Below are the mean nearest-neighbour distance and work function of 12 films that contain silicon. All values come from calculations with PBEsol in the unnamed code.

```
crystal          crystal structure                    film  mean nearest-neighbour distance (Å)  work function (eV)
BaSi2(001)                  P4_332                  15.0 Å                                2.692               3.355
TiSi2(001)                    Fddd                   8.5 Å                                2.502               3.767
ThGaSi(100)                  I-4m2                   6.2 Å                                2.644               3.845
ZrTiSi2(010)                Pmc2_1                   5.1 Å                                2.506               3.975
ThCoSi3(100)                  I4mm                   6.2 Å                                2.386               4.002
LiLaFe2Si2(100)                  –  8 Å, Li at the surface                                2.358               4.025
ThPt2Si2(100)               P4/nmm                   4.3 Å                                2.530               4.371
Si2GeC(11-20)                 P3m1                   8.5 Å                                2.002               4.376
ThRh2Si2(100)               I4/mmm                   4.1 Å                                2.443               4.466
Co2Si(100)                    Pnma                   4.8 Å                                2.271               4.689
OsSi(001)                    P2_13                  11.9 Å                                2.370               4.953
CoNiSi4(100)                  C2/m                  18.5 Å                                2.283               4.954
```

Where the mean nearest-neighbour distance is larger, the work function is usually smaller. An exception is ThRh2Si2(100) against LiLaFe2Si2(100): ThRh2Si2(100) has the larger mean nearest-neighbour distance of the two (2.443 Å against 2.358 Å), yet its work function of 4.466 eV is larger than that of LiLaFe2Si2(100) (4.025 eV). Also at odds with the tendency are OsSi(001) and Si2GeC(11-20). With 2.370 Å against 2.002 Å, OsSi(001) has the larger mean nearest-neighbour distance, while its work function is larger (4.953 eV compared with 4.376 eV for Si2GeC(11-20)).